The following table reports calculated electron affinity, ionisation energy and band gap for 6 single layers, obtained with BLYP in VASP 6.6.1. All calculations were performed on structures that had previously been relaxed with PBEsol.

```
crystal      electron affinity (eV)  ionisation energy (eV)  band gap (eV)
Hf3SnSe7S                       5.2                   5.478           0.23
WMoTe4                          3.3                   4.521           1.17
Bi4Sb2S9                        4.9                   5.727           0.81
ZrHf3Se7S                       4.8                   5.284           0.49
Bi4Sb2Te3S6                     4.5                   5.306           0.77
Bi4Sb2Te9                       4.0                   4.896           0.86
```

Values of the band gap span the interval between 0.23 eV, found for Hf3SnSe7S, and 1.17 eV, found for WMoTe4. The band gap and the electron affinity are inversely correlated: where the band gap is larger, the electron affinity is usually smaller. For Bi4Sb2S9 and ZrHf3Se7S the trend is reversed: Bi4Sb2S9 has the larger band gap of the two (0.81 eV against 0.49 eV), while its electron affinity is larger (4.9 eV against 4.8 eV). For the 3 crystals that contain tellurium, we obtain a mean band gap of 0.93 eV, while the rest average 0.51 eV.